**Calculated maximum atomic spin moments of crystals that contain hafnium**

Calculations with AM05 in Quantum ESPRESSO 7.5 were performed for 7 crystals that contain hafnium, and the resulting maximum atomic spin moments are collected in the table below. All calculations were performed on structures previously relaxed with r2SCAN. It should be noted that the mean atomic mass is taken from the formula rather than from the calculations. The calculations do not establish that every crystal listed can be made. Some are hypothetical and exist only on paper.

```
crystal    structure  max. spin moment of an atom (μB)  mean atomic mass (u)
Sr2HfRuO6       I4/m                              1.06                    55
HfNbV2N4      P4/mmm                              0.27                    54
Hf2NbVO8         I-4                              1.43                    52
Sr2HfFeO6      Fm-3m                              1.58                    51
HfVO4             Pc                              0.76                    49
ZrHfNbVO8        I-4                              1.42                    45
HfTiV2O8          P1                              0.76                    38
```

The smallest maximum atomic spin moment is obtained for HfNbV2N4, with 0.27 μB, and the largest for Sr2HfFeO6, with 1.58 μB. No consistent connection is found between the mean atomic mass and the maximum atomic spin moment of the crystals listed.